# Calculated densities of states near the Fermi level of crystals that contain molybdenum

Calculations with PBE in CP2K gave the densities of states near the Fermi level of 11 crystals that contain molybdenum. These values are collected in the table. Before these calculations, the structures had been relaxed with PBEsol. The mean atomic mass was worked out from the formula. The calculations did not produce it. Calculations of this kind do not show whether all these crystals can be made. Some exist only on paper.

<table>
<tr><th>crystal</th><th>DOS within 0.2 eV of the Fermi level (states/eV per atom)</th><th>mean atomic mass (u)</th></tr>
<tr><td>W3Mo (P2_1/m)</td><td>0.49</td><td>161.87</td></tr>
<tr><td>TaMo (R-3m)</td><td>0.91</td><td>138.45</td></tr>
<tr><td>Ru6WMo (P-6m2)</td><td>0.99</td><td>110.78</td></tr>
<tr><td>Rh3Mo (P6_3/mmc)</td><td>0.77</td><td>101.17</td></tr>
<tr><td>Ta2Mo2CN (I-4m2)</td><td>0.45</td><td>96.64</td></tr>
<tr><td>TiRu2Mo (P4/mmm)</td><td>0.76</td><td>86.49</td></tr>
<tr><td>WMoSiC (P3m1)</td><td>0.34</td><td>79.97</td></tr>
<tr><td>CrMoSi2 (P2_1)</td><td>0.67</td><td>51.03</td></tr>
<tr><td>MoC2 (P6_222)</td><td>0.34</td><td>39.99</td></tr>
<tr><td>MoSiC2 (P6_3mc)</td><td>0.35</td><td>37.01</td></tr>
<tr><td>Ca2TiMoO6 (P4/mmm)</td><td>0.24</td><td>32.00</td></tr>
</table>

The density of states near the Fermi level ranges from 0.24 states/eV per atom for Ca2TiMoO6 to 0.99 states/eV per atom for Ru6WMo. Crystals with a higher mean atomic mass mostly have a higher density of states near the Fermi level as well. Check W3Mo and Rh3Mo for yourself. W3Mo has the higher mean atomic mass (161.87 u, against 101.17 u for Rh3Mo), yet its density of states near the Fermi level (0.49 states/eV per atom) is lower than that of Rh3Mo (0.77 states/eV per atom). The tendency fails for Ta2Mo2CN and CrMoSi2 too. With 96.64 u against 51.03 u, Ta2Mo2CN has the higher mean atomic mass. Its density of states near the Fermi level, 0.45 states/eV per atom, is lower than the 0.67 states/eV per atom found for CrMoSi2. Split the table in two. The 4 crystals that contain carbon average 0.37 states/eV per atom in density of states near the Fermi level. The others average 0.69 states/eV per atom.